Defect formation energy and maximum gap near the Fermi level calculated for oxygen vacancies

The table below gives the defect formation energy and maximum gap near the Fermi level for 16 oxygen vacancies. All values were obtained from PBEsol calculations carried out in GPAW 26.7.0.

| crystal | crystal structure | defect | defect formation energy (eV) | max. gap near the Fermi level (eV) |
|---|---|---|---|---|
| Ag2O | P4_2/nnm | O vacancy, +1.5% biaxial strain in the (001) plane, cell of 23 atoms | 0.48 | 0.72 |
| SiO2 | P3_221 | O vacancy, cell of 26 atoms | 1.09 | 5.55 |
| TiO2 | I4_1/amd | O vacancy, +2.4% biaxial strain in the (001) plane, cell of 23 atoms | 1.67 | 2.72 |
| MgZnCd2O4 | P3m1 | O vacancy (next to 4 Cd), cell of 31 atoms | 1.92 | 1.23 |
| Si3PbO8 | C2 | O vacancy (site 4 of 4), cell of 23 atoms | 2.50 | 2.17 |
| NaAs3H2O9 | P-1 | O vacancy (site 4 of 9), cell of 29 atoms | 2.51 | 2.04 |
| GeSnO4 | Cmmm | O vacancy (next to 2 Ge and 1 Sn), cell of 23 atoms | 3.89 | 1.61 |
| Zr3GeO8 | I-42m | O vacancy (4-fold site), cell of 23 atoms | 3.94 | 2.74 |
| Zn5CdO6 | R3 | O vacancy (site 3 of 4), cell of 23 atoms | 3.98 | 1.00 |
| ZrHfGe2O8 | P422 | O vacancy, cell of 23 atoms | 4.05 | 2.53 |
| In2Ge2O7 | Fd-3m | O vacancy (4-fold site), cell of 43 atoms | 4.13 | 1.38 |
| Mg2GeO4 | Imma | O vacancy (site 4 of 4), cell of 27 atoms | 4.25 | 2.39 |
| ZrHfTi2O8 | I-4 | O vacancy (site 2 of 2), cell of 23 atoms | 5.51 | 2.40 |
| La2SeO2 | P-3m1 | O vacancy, cell of 29 atoms | 6.26 | 1.82 |
| ScInO3 | P6_3/mmc | O vacancy (3-fold site), cell of 29 atoms | 6.35 | 1.40 |
| Zr2HfTiO8 | Cmmm | O vacancy (next to 1 Ti and 2 Zr), cell of 23 atoms | 6.55 | 2.55 |

Within this set, the maximum gap near the Fermi level and the defect formation energy show no clear relation to each other. Of all entries, the maximum gap near the Fermi level is largest for the O vacancy in SiO2, at 5.55 eV, and smallest for the O vacancy in Ag2O, at 0.72 eV. Although the maximum gap near the Fermi level is almost identical for the O vacancy in ZrHfGe2O8 (2.53 eV) and the O vacancy in Zr2HfTiO8 (2.55 eV), the defect formation energy differs markedly, at 4.05 eV and 6.55 eV, respectively. The defects are neutral, and their energies refer to atoms exchanged with the pure elements.